Table of elastic constant C33, elastic constant C44 and mean nearest-neighbour distance for crystals of three elements

The values below were calculated, not measured. They cover elastic constant C33, elastic constant C44 and mean nearest-neighbour distance for 15 crystals of three elements and were obtained with PET-OMat-S in UPET.

```json
[
  {"crystal": "SrHfBi6", "structure": "P4/mmm", "C33 (GPa)": 54, "C44 (GPa)": 12.46, "mean nearest-neighbour distance (Å)": 3.376},
  {"crystal": "Sr3BiP", "structure": "P-6m2", "C33 (GPa)": 54, "C44 (GPa)": 8.63, "mean nearest-neighbour distance (Å)": 3.070},
  {"crystal": "Mg2ZnPd", "structure": "P4/mmm", "C33 (GPa)": 75, "C44 (GPa)": 53.39, "mean nearest-neighbour distance (Å)": 2.782},
  {"crystal": "TaAl2Rh", "structure": "P4/mmm", "C33 (GPa)": 238, "C44 (GPa)": 92.02, "mean nearest-neighbour distance (Å)": 2.782},
  {"crystal": "CrCdTe2", "structure": "R3m", "C33 (GPa)": 50, "C44 (GPa)": 7.42, "mean nearest-neighbour distance (Å)": 2.745},
  {"crystal": "Cu5Pd4Sn3", "structure": "P3m1", "C33 (GPa)": 194, "C44 (GPa)": 13.12, "mean nearest-neighbour distance (Å)": 2.696},
  {"crystal": "Al4GaCu5", "structure": "P4/mmm", "C33 (GPa)": 171, "C44 (GPa)": 55.49, "mean nearest-neighbour distance (Å)": 2.596},
  {"crystal": "CdSnP2", "structure": "I-42d", "C33 (GPa)": 79, "C44 (GPa)": 40.75, "mean nearest-neighbour distance (Å)": 2.561},
  {"crystal": "Al2SbAs", "structure": "P3m1", "C33 (GPa)": 117, "C44 (GPa)": 27.14, "mean nearest-neighbour distance (Å)": 2.545},
  {"crystal": "Co2NiCu", "structure": "P3m1", "C33 (GPa)": 324, "C44 (GPa)": 61.26, "mean nearest-neighbour distance (Å)": 2.454},
  {"crystal": "TaCu3Se4", "structure": "I-42m", "C33 (GPa)": 80, "C44 (GPa)": 20.76, "mean nearest-neighbour distance (Å)": 2.435},
  {"crystal": "AlAuS2", "structure": "P6_3/mmc", "C33 (GPa)": 306, "C44 (GPa)": 1.80, "mean nearest-neighbour distance (Å)": 2.341},
  {"crystal": "VMoC", "structure": "I-4m2", "C33 (GPa)": 252, "C44 (GPa)": 96.59, "mean nearest-neighbour distance (Å)": 2.005},
  {"crystal": "MgZnO2", "structure": "I-42d", "C33 (GPa)": 156, "C44 (GPa)": 69.43, "mean nearest-neighbour distance (Å)": 1.994},
  {"crystal": "NbWB4", "structure": "P-6m2", "C33 (GPa)": 563, "C44 (GPa)": 214.49, "mean nearest-neighbour distance (Å)": 1.951}
]
```

On the whole, a higher elastic constant C33 went with a smaller mean nearest-neighbour distance in this table. TaAl2Rh and TaCu3Se4 did not fit the tendency. TaAl2Rh had the higher elastic constant C33, 238 GPa against 80 GPa, and still the larger mean nearest-neighbour distance, 2.782 Å against 2.435 Å. A further case was recorded for Co2NiCu and MgZnO2. Of the two, Co2NiCu had the higher elastic constant C33, at 324 GPa against 156 GPa. Its mean nearest-neighbour distance, however, was larger: 2.454 Å for Co2NiCu against 1.994 Å for MgZnO2. In mean nearest-neighbour distance, the table spanned 1.951 Å (NbWB4) to 3.376 Å (SrHfBi6).